# Density, effective electron mass and volume per atom computed for a set of crystals that contain arsenic

We calculated density, effective electron mass and volume per atom for 13 crystals that contain arsenic. All values come from RPBE calculations carried out in GPAW.

<table>
<tr><th>crystal</th><th>structure</th><th>density (g/cm³)</th><th>electron mass (mₑ)</th><th>volume per atom (Å³)</th></tr>
<tr><td>LiZnAs</td><td>half-Heusler</td><td>4.4</td><td>0.040</td><td>18.4</td></tr>
<tr><td>Ga2AsP</td><td>R3m</td><td>4.4</td><td>0.046</td><td>23.2</td></tr>
<tr><td>Al2InSbAs2</td><td>I-4m2</td><td>4.3</td><td>0.050</td><td>28.3</td></tr>
<tr><td>Li4Zn4As3P</td><td>P-43m</td><td>4.2</td><td>0.060</td><td>17.9</td></tr>
<tr><td>AlGa2As2P</td><td>Imm2</td><td>4.1</td><td>0.067</td><td>23.5</td></tr>
<tr><td>Li2Zn2AsP</td><td>P-4m2</td><td>4.0</td><td>0.085</td><td>17.4</td></tr>
<tr><td>Li4Zn4AsP3</td><td>P-43m</td><td>3.7</td><td>0.136</td><td>16.9</td></tr>
<tr><td>Al4SbAs2P</td><td>Pm</td><td>3.4</td><td>0.195</td><td>24.9</td></tr>
<tr><td>Al5GaAs3P3</td><td>Pmm2</td><td>3.2</td><td>0.313</td><td>22.8</td></tr>
<tr><td>Al3As2P</td><td>P3m1</td><td>3.1</td><td>0.339</td><td>23.1</td></tr>
<tr><td>Al2AsP</td><td>Ima2</td><td>2.9</td><td>0.315</td><td>22.7</td></tr>
<tr><td>Al2AsP</td><td>F-43m</td><td>2.9</td><td>0.334</td><td>22.7</td></tr>
<tr><td>Al2AsP</td><td>R3m</td><td>2.9</td><td>0.335</td><td>22.7</td></tr>
</table>

In effective electron mass, the table spans from LiZnAs, at 0.040 mₑ, up to Al3As2P, at 0.339 mₑ. There is a general tendency for a higher density to go with a smaller effective electron mass.

A departure from this pattern is seen for Al3As2P and Al2AsP (Ima2). Their densities are 3.1 g/cm³ and 2.9 g/cm³, so Al3As2P has the higher density, but the effective electron masses are 0.339 mₑ and 0.315 mₑ, so the effective electron mass of Al3As2P is larger. The mean effective electron mass is 0.244 mₑ for the 8 crystals that contain aluminium and 0.073 mₑ for all other entries.

It should be kept in mind that these calculations say nothing about whether each crystal can actually be made. Some of them are known only on paper.